The table lists the change in volume per atom, maximum gap near the Fermi level and distance to the site's neighbours of 6 point defects in crystals that contain nitrogen, all calculated with PBE in VASP 6.6.1.

| crystal | crystal structure | defect | change in volume (%) | max. gap near the Fermi level (eV) | mean distance to neighbours (Å) |
|---|---|---|---|---|---|
| AlGa5N6 | R3 | Zn-doped, cell of 24 atoms | 0.497 | 1.975 | 2.04 |
| Al2GaInN4 | P3m1 | Mg-doped, cell of 32 atoms | −1.668 | 1.513 | 2.04 |
| Sc2InN3 | P-3m1 | Zn-doped, cell of 36 atoms | −1.000 | 0.567 | 2.32 |
| AlB2N3 | Imm2 | C-doped, cell of 30 atoms | 0.741 | 1.579 | 1.59 |
| YN | rock salt | O-doped, cell of 32 atoms | −0.474 | 0.252 | 2.49 |
| ZnAl6SnN8 | Pm | O-doped, cell of 32 atoms | 0.655 | 1.036 | 2.04 |

No crystal in the table exceeds the distance to the site's neighbours of O-doped YN, and none falls below that of C-doped AlB2N3. The maximum gap near the Fermi level and the distance to the site's neighbours tend to move in opposite directions. Where the maximum gap near the Fermi level is larger, the distance to the site's neighbours is mostly smaller. An exception appears between Zn-doped AlGa5N6 (maximum gap near the Fermi level 1.975 eV, distance to the site's neighbours 2.04 Å) and C-doped AlB2N3 (maximum gap near the Fermi level 1.579 eV, distance to the site's neighbours 1.59 Å). The maximum gap near the Fermi level is larger for Zn-doped AlGa5N6, but its distance to the site's neighbours is larger.